## Calculated mean nearest-neighbour distance and formation energy of crystals of space group P2_1/c

For each of 12 crystals of space group P2_1/c, the mean nearest-neighbour distance and formation energy were calculated with PET-OMat-S using UPET 0.3.1 and are given in the table below.

| crystal | mean nearest-neighbour distance (Å) | formation energy (eV/atom) |
|---|---|---|
| SrVN2 | 2.0269 | -1.10 |
| CoP2 | 2.2121 | -0.55 |
| MgP4 | 2.2844 | -0.33 |
| CoAs2 | 2.3420 | -0.31 |
| MgAs2P2 | 2.3799 | -0.24 |
| NiPtAs4 | 2.4303 | -0.36 |
| HfSnS4 | 2.5225 | -0.82 |
| NbVSe4 | 2.5228 | -0.62 |
| OsSbSe | 2.5316 | -0.18 |
| CoSb2 | 2.5373 | -0.16 |
| SrVAs2 | 2.5597 | -0.58 |
| BaSnS2 | 2.7579 | -1.31 |

Of all entries, CoSb2 has the highest formation energy (-0.16 eV/atom). The lowest belongs to BaSnS2 (-1.31 eV/atom). No clear relation between the mean nearest-neighbour distance and the formation energy is apparent in these data. The formation energy increases steadily down the group in the series CoP2 -0.55 eV/atom, CoAs2 -0.31 eV/atom, CoSb2 -0.16 eV/atom.